For 15 films that contain oxygen, the table gives the electron affinity and minimum direct gap. The calculations used LAK as implemented in VASP. The structures used here had been relaxed with PBEsol.

| crystal | crystal structure | film | electron affinity (eV) | minimum direct gap (eV) |
|---|---|---|---|---|
| LiCoO2(11-20) | R-3m | 8.4 Å | 4.35 | 0.57 |
| CdSnO3(001) | C2/m | 7.0 Å | 6.26 | 1.91 |
| SiGeO4(100) | Pmn2_1 | 8.3 Å | 5.37 | 1.92 |
| GeSnO4(010) | Cmmm | 6.6 Å | 6.12 | 1.98 |
| SnO2(0001) | P3_221 | 10.4 Å | 5.38 | 2.30 |
| MgO(110) | rock salt | 10.4 Å | 2.40 | 2.52 |
| MgTiBi2O6(11-20) | R-3 | 11.3 Å | 3.50 | 2.67 |
| LiNbO3(001) | C2/c | 19.6 Å | 3.55 | 3.04 |
| NaNO2(100) | Imm2 | 7.1 Å | 3.01 | 3.09 |
| SrLaGaO4(100) | I4mm | 3.8 Å | 1.55 | 3.43 |
| HfO2(100) | P4_2/nmc | 8.9 Å | 1.74 | 3.72 |
| Y2ScAlO6(11-20) | P-6m2 | 3.5 Å | 2.27 | 3.99 |
| GeO2(0001) | P3_121 | 9.5 Å | 4.41 | 4.40 |
| SrCO3(001) | Pnma | 12.6 Å | 0.40 | 4.43 |
| LiAlO2(001) | P4_12_12 | 9.4 Å | 2.25 | 4.43 |

Although GeO2(0001) and SrCO3(001) have similar minimum direct gaps, 4.40 eV and 4.43 eV, their electron affinities of 4.41 eV and 0.40 eV are clearly different. In general, a larger minimum direct gap goes with a smaller electron affinity, with some exceptions.

For GeO2(0001) and MgO(110) the order is not as expected. GeO2(0001) has a larger minimum direct gap (4.40 eV against 2.52 eV) and a larger electron affinity (4.41 eV against 2.40 eV). The mean minimum direct gap is 2.06 eV over the 3 crystals that contain tin and 3.18 eV over the remaining ones.